# Calculated lattice parameter c and mean nearest-neighbour distance for crystals of the WC type that contain nitrogen

The table below covers 8 crystals of the WC type that contain nitrogen and gives the lattice parameter c and mean nearest-neighbour distance of each. LDA calculations in GPAW supply every value.

```json
[
  {"crystal": "TiN", "c (Å)": 2.6542, "mean nearest-neighbour distance (Å)": 2.11},
  {"crystal": "MoN", "c (Å)": 2.8014, "mean nearest-neighbour distance (Å)": 2.15},
  {"crystal": "WN", "c (Å)": 2.8458, "mean nearest-neighbour distance (Å)": 2.16},
  {"crystal": "NbN", "c (Å)": 2.8292, "mean nearest-neighbour distance (Å)": 2.20},
  {"crystal": "TaN", "c (Å)": 2.8481, "mean nearest-neighbour distance (Å)": 2.20},
  {"crystal": "ScN", "c (Å)": 2.7683, "mean nearest-neighbour distance (Å)": 2.24},
  {"crystal": "HfN", "c (Å)": 2.8581, "mean nearest-neighbour distance (Å)": 2.26},
  {"crystal": "InN", "c (Å)": 2.8808, "mean nearest-neighbour distance (Å)": 2.33}
]
```

At 2.33 Å, the mean nearest-neighbour distance of InN is the largest in the table. TiN sits at the other end with 2.11 Å. Crystals with a larger lattice parameter c mostly have a larger mean nearest-neighbour distance as well. WN and ScN run against this tendency: WN has the larger lattice parameter c (2.8458 Å against 2.7683 Å), yet its mean nearest-neighbour distance is smaller (2.16 Å against 2.24 Å).